Listed below are the calculated volume per atom, Debye temperature, longitudinal speed of sound and Poisson's ratio of 10 crystals of four elements. All values come from PET-MAD-S 1.6 calculations carried out in UPET 0.3.1.

```json
[
  {"crystal": "Mg2Cd4Te5Se", "structure": "Pmm2", "volume per atom (Å³)": 33.6, "elastic Debye temperature (K)": 162.28, "longitudinal speed of sound (km/s)": 3.3, "Poisson's ratio": 0.356},
  {"crystal": "SrAgSeBr", "structure": "P4/nmm", "volume per atom (Å³)": 26.2, "elastic Debye temperature (K)": 173.49, "longitudinal speed of sound (km/s)": 3.1, "Poisson's ratio": 0.336},
  {"crystal": "BaW2PbO8", "structure": "I-4", "volume per atom (Å³)": 15.9, "elastic Debye temperature (K)": 197.66, "longitudinal speed of sound (km/s)": 3.5, "Poisson's ratio": 0.391},
  {"crystal": "Zn3HgTe2Se2", "structure": "Cm", "volume per atom (Å³)": 27.2, "elastic Debye temperature (K)": 204.01, "longitudinal speed of sound (km/s)": 3.5, "Poisson's ratio": 0.314},
  {"crystal": "MgPbTeSe", "structure": "R3m", "volume per atom (Å³)": 27.8, "elastic Debye temperature (K)": 209.42, "longitudinal speed of sound (km/s)": 3.5, "Poisson's ratio": 0.280},
  {"crystal": "Y3Al2InN6", "structure": "Cm", "volume per atom (Å³)": 14.6, "elastic Debye temperature (K)": 467.61, "longitudinal speed of sound (km/s)": 6.4, "Poisson's ratio": 0.293},
  {"crystal": "HfTiRu2O8", "structure": "P2/m", "volume per atom (Å³)": 11.1, "elastic Debye temperature (K)": 544.08, "longitudinal speed of sound (km/s)": 7.0, "Poisson's ratio": 0.315},
  {"crystal": "Ta2Nb2CN3", "structure": "P3m1", "volume per atom (Å³)": 11.1, "elastic Debye temperature (K)": 609.05, "longitudinal speed of sound (km/s)": 6.8, "Poisson's ratio": 0.209},
  {"crystal": "ZrVCN", "structure": "P4/mmm", "volume per atom (Å³)": 11.0, "elastic Debye temperature (K)": 722.54, "longitudinal speed of sound (km/s)": 8.5, "Poisson's ratio": 0.259},
  {"crystal": "AlGaB2N4", "structure": "P3m1", "volume per atom (Å³)": 8.4, "elastic Debye temperature (K)": 931.05, "longitudinal speed of sound (km/s)": 10.2, "Poisson's ratio": 0.273}
]
```

The highest longitudinal speed of sound in the table belongs to AlGaB2N4, at 10.2 km/s, and the lowest to SrAgSeBr, at 3.1 km/s. As a general tendency, the Debye temperature is higher where the longitudinal speed of sound is higher. An exception is found in Mg2Cd4Te5Se and SrAgSeBr: although the longitudinal speed of sound of Mg2Cd4Te5Se is higher (3.3 km/s against 3.1 km/s), its Debye temperature is lower than that of SrAgSeBr (162.28 K against 173.49 K). Among the crystals listed, 4 contain nitrogen. Their mean longitudinal speed of sound is 8.0 km/s, compared with 4.0 km/s for the rest.